All values below come from SevenNet-0 calculations in SevenNet and give the distance to the site's neighbours and change in volume per atom of 9 point defects in crystals that contain silicon.

```
crystal	crystal structure	defect	mean distance to neighbours (Å)	change in volume (%)
ZrSiO4	F-43m	B-doped, cell of 24 atoms	1.48	-3.38
MoSiC2	R3m	Ga-doped, cell of 28 atoms	2.03	1.44
Si3SnC4	P-43m	Ga-doped, cell of 32 atoms	2.05	1.40
SiSnC2	P3m1	Ta-doped, cell of 36 atoms	2.05	-1.25
InCuSiSe4	I-4	B-doped, cell of 35 atoms	2.09	-1.71
Ca3LaSi8	P-4m2	6.25% Al	2.43	0.49
ThCo2Si2	I4/mmm	Al-doped, cell of 25 atoms	2.44	0.86
CoSi	P2_13	Al-doped, cell of 32 atoms	2.57	0.60
MoSiGe	I4mm	Ta-doped, cell of 27 atoms	2.71	0.99
```

In this set, changes in volume per atom do not follow distances to the site's neighbours in any clear way.